### Crystals of space group F-43m: lattice parameter a and product of resistivity and mean free path

I ran r2SCAN calculations in the unnamed code on 16 crystals of space group F-43m, and the table below collects their lattice parameter a and product of resistivity and mean free path.

```
crystal    a (Å)  resistivity × mean free path (×10⁻¹⁶ Ω m²)
NbVMo2    6.2869                                        6.64
AlNiCu2   5.7128                                        6.71
TiNiWMo   6.1452                                        7.03
NbWMo2    6.3740                                        7.61
NbNiWMo   6.2250                                        7.85
TiAlIrW   6.1777                                        8.00
TiAgPtRu  6.2541                                       10.21
TiCu4Ag   6.8097                                       10.44
ZrNi4Cu   6.6643                                       11.93
InCu4Pd   6.8697                                       13.43
AlCu2Ru   5.8559                                       13.46
TiNbRhMo  6.3047                                       15.11
TiCu4Ru   6.6885                                       16.05
ZrNi4Sn   6.8663                                       16.66
ZrZnNi4   6.7112                                       16.79
HfTiAl4   7.3419                                       70.18
```

The product of resistivity and mean free path and the lattice parameter a tend to rise together in this table. AlCu2Ru and NbWMo2 do not fit the tendency. With 13.46 ×10⁻¹⁶ Ω m² against 7.61 ×10⁻¹⁶ Ω m², AlCu2Ru has the larger product of resistivity and mean free path, while its lattice parameter a of 5.8559 Å is smaller than the 6.3740 Å of NbWMo2.